# Calculated band gap, formation energy, effective electron mass and volume per atom of crystals that contain aluminium

The table below lists the band gap, formation energy, effective electron mass and volume per atom of 17 crystals that contain aluminium, all calculated with LDA in CP2K.

```
crystal       structure  band gap (eV)  formation energy (eV/atom)  electron mass (mₑ)  volume per atom (Å³)
AlGa2As2P          P3m1          1.046                       -0.42                 0.1                21.433
Al3GaSb2As2          Pm          0.378                       -0.29                 0.1                25.140
Al4Ga2As4PN        C222          0.389                       -0.54                 0.1                19.259
Al5InSb4As2          Cm          0.576                       -0.24                 0.1                27.039
Al2GaInS6            R3          1.597                       -0.96                 0.2                18.020
AlAgSeS      I2_12_12_1          1.451                       -0.73                 0.2                21.704
AlGa2N3           I-4m2          2.582                       -1.12                 0.2                10.864
ZnAlInO4            R3m          1.850                       -2.30                 0.3                10.974
ZnAlInO4           Imma          2.186                       -2.28                 0.3                10.836
Al3InO6             R-3          3.830                       -2.85                 0.4                 9.873
YAl2InN4           C2/m          1.843                       -1.21                 0.5                10.602
Sc2AlInN4          R-3m          1.267                       -1.53                 0.5                10.579
Al4Te2SeS          P31m          0.736                       -0.56                 0.5                26.052
Al2GaB3N6          Amm2          1.826                       -0.55                 0.7                11.040
Sc2Al2GaP5         Imm2          1.043                       -0.68                 0.8                21.650
ScAlO3           I4/mcm          2.712                       -3.49                 1.1                 8.987
TiAl2O5            Cmcm          2.976                       -3.37                 2.3                 9.875
```

As a general tendency, where the volume per atom is larger, the formation energy is higher too. This does not hold for every pair. Although the volume per atom of AlAgSeS (21.704 Å³) is larger than that of Al4Ga2As4PN (19.259 Å³), the formation energy of AlAgSeS is lower: -0.73 eV/atom against -0.54 eV/atom. ZnAlInO4 (R3m) and Al2GaB3N6 have almost the same volume per atom, 10.974 Å³ and 11.040 Å³, but clearly different formation energies: -2.30 eV/atom and -0.55 eV/atom. Splitting the table, the mean volume per atom is 23.218 Å³ for the 4 crystals that contain arsenic and 13.927 Å³ for the remaining ones. The largest volume per atom in the table belongs to Al5InSb4As2, at 27.039 Å³, and the smallest to ScAlO3, at 8.987 Å³.